# Formation energy, volume per atom and density of crystals of space group I4/mmm that contain tellurium

The table holds 16 crystals of space group I4/mmm that contain tellurium. It lists their formation energy, volume per atom and density. VASP 6.6.1 was used to compute these with PBE. The column for mean atomic mass needs no calculation. It follows directly from the formula.

```
crystal      formation energy (eV/atom)  mean atomic mass (u)  volume per atom (Å³)  density (g/cm³)
Ta2Te5                           0.1923                142.84                  50.4             4.71
Hg5Te4S                          0.0127                154.54                  27.9             9.20
Sb2TeS2                          0.0062                 87.05                  25.9             5.58
Ge4SnTe5                        -0.0982                104.72                  28.4             6.11
Ge2SnTe3                        -0.1239                107.80                  29.2             6.12
ZnPb2Te3                        -0.2693                143.76                  32.2             7.42
Cd3SnTe4                        -0.2915                120.79                  29.6             6.78
In2TeO2                         -0.8703                 77.85                  18.3             7.06
Mg5Te4S                         -0.8866                 66.40                  25.1             4.39
Mg4Te2SeS                       -1.0188                 57.93                  23.2             4.15
Na4MgTe2Cl2                     -1.1803                 49.15                  26.3             3.10
Ba2ZrTe4                        -1.2973                125.18                  39.5             5.26
Sc2TeO2                         -2.7375                 49.90                  16.5             5.02
Dy2TeO2                         -2.8179                 96.92                  19.8             8.12
Y2TeO2                          -2.9791                 67.48                  19.4             5.78
La2TeO2                         -3.0352                 87.48                  22.6             6.44
```

Of all crystals here, Ta2Te5 has the largest volume per atom. Its value is 50.4 Å³. The smallest volume per atom is that of Sc2TeO2, at 16.5 Å³. The mean atomic mass mostly grows with the volume per atom. A few crystals may break this pattern. Na4MgTe2Cl2 and In2TeO2 go against this tendency. Na4MgTe2Cl2 has the larger volume per atom, 26.3 Å³ against 18.3 Å³. Yet its mean atomic mass is lower, 49.15 u against 77.85 u. Among the crystals here, 5 contain oxygen. For these, the volume per atom averages 19.3 Å³. For all others it averages 30.7 Å³.